The following table covers 11 crystals of space group C2 and gives their minimum direct gaps as calculated with LDA in CP2K. Before these runs, r2SCAN relaxes each crystal structure. The formula alone sets the mean atomic mass, so this column is not a calculated result.

| crystal | mean atomic mass (u) | minimum direct gap (eV) |
|---|---|---|
| Mg6TeS5 | 36.1 | 2.325 |
| Mg3Zn3Al4N8 | 27.2 | 2.201 |
| Rb2NaTi2AgO6 | 41.1 | 2.188 |
| Zn6TeS5 | 56.7 | 1.420 |
| Zn2Cd3Sn3O8 | 59.5 | 1.081 |
| Ga5As2P3 | 59.1 | 1.012 |
| Sc6GaInN8 | 35.4 | 0.860 |
| Cd6TeS5 | 80.2 | 0.558 |
| Sc6AlGaN8 | 29.9 | 0.449 |
| Si8Ge7C | 46.6 | 0.427 |
| YSc6GaN8 | 33.8 | 0.227 |

Mg6TeS5 tops the table in minimum direct gap with 2.325 eV. YSc6GaN8 sits at the bottom with 0.227 eV. These results do not tie the minimum direct gap to the mean atomic mass in any consistent way. Mg6TeS5 and Sc6GaInN8 agree closely in mean atomic mass at 36.1 u and 35.4 u, but their minimum direct gaps of 2.325 eV and 0.860 eV are clearly apart.